**Calculated values of minimum direct gap and effective hole mass for crystals that contain sulfur**

The minimum direct gap and effective hole mass of 6 crystals that contain sulfur were computed at the optB86b-vdW level with VASP 6.6.1. The table below gives the results. All structures were taken from prior relaxations with r2SCAN+D3(BJ).

| crystal | structure | minimum direct gap (eV) | hole mass (mₑ) |
|---|---|---|---|
| InSbS | C2/m | 1.21 | 0.6 |
| Sn4TeSe4S3 | P3m1 | 0.71 | 0.6 |
| WMo3S8 | Pmm2 | 1.53 | 0.7 |
| WMo3Te2S6 | Imm2 | 0.68 | 2.9 |
| HfS2 | P6_3mc | 1.88 | 0.8 |
| SnS2 | P6_3mc | 1.51 | 1.4 |

HfS2 had the largest minimum direct gap, at 1.88 eV, and WMo3Te2S6 the smallest, at 0.68 eV. In this set, the minimum direct gap did not follow the effective hole mass in any clear way.